Table of Young's modulus, volume per atom and minimum optical phonon frequency for crystals of space group Pmn2_1

Using the unnamed code with r2SCAN, the Young's modulus, volume per atom and minimum optical phonon frequency were calculated for 10 crystals of space group Pmn2_1. The table shows the results.

```json
[
  {"crystal": "GaAlN2", "Young's modulus (GPa)": 307.3, "volume per atom (Å³)": 10.89, "min. optical phonon at Γ (cm⁻¹)": 164},
  {"crystal": "TiWN", "Young's modulus (GPa)": 381.2, "volume per atom (Å³)": 12.00, "min. optical phonon at Γ (cm⁻¹)": 128},
  {"crystal": "NbVO4", "Young's modulus (GPa)": 134.6, "volume per atom (Å³)": 12.15, "min. optical phonon at Γ (cm⁻¹)": 34},
  {"crystal": "WMoC", "Young's modulus (GPa)": 434.0, "volume per atom (Å³)": 12.41, "min. optical phonon at Γ (cm⁻¹)": 119},
  {"crystal": "HfTiN", "Young's modulus (GPa)": 293.5, "volume per atom (Å³)": 13.83, "min. optical phonon at Γ (cm⁻¹)": 69},
  {"crystal": "HfTiNi2Sn2", "Young's modulus (GPa)": 202.7, "volume per atom (Å³)": 17.96, "min. optical phonon at Γ (cm⁻¹)": 84},
  {"crystal": "FePI", "Young's modulus (GPa)": 156.4, "volume per atom (Å³)": 18.25, "min. optical phonon at Γ (cm⁻¹)": 104},
  {"crystal": "FeAsI", "Young's modulus (GPa)": 150.6, "volume per atom (Å³)": 19.64, "min. optical phonon at Γ (cm⁻¹)": 104},
  {"crystal": "Ga2AsP", "Young's modulus (GPa)": 128.1, "volume per atom (Å³)": 21.45, "min. optical phonon at Γ (cm⁻¹)": 79},
  {"crystal": "FeSbI", "Young's modulus (GPa)": 133.5, "volume per atom (Å³)": 22.29, "min. optical phonon at Γ (cm⁻¹)": 97}
]
```

A larger volume per atom mostly goes with a lower Young's modulus in this table. HfTiNi2Sn2 goes against this tendency. Its volume per atom is larger than that of NbVO4 (17.96 Å³ against 12.15 Å³), yet its Young's modulus, 202.7 GPa, is higher than the 134.6 GPa of NbVO4. Compare WMoC and GaAlN2 as well. The volume per atom of WMoC (12.41 Å³) is larger than that of GaAlN2 (10.89 Å³), while the Young's modulus of WMoC is higher, with 434.0 GPa against 307.3 GPa. Averaged over the 3 crystals that contain nitrogen, the Young's modulus is 327.3 GPa, compared with 191.4 GPa for the rest.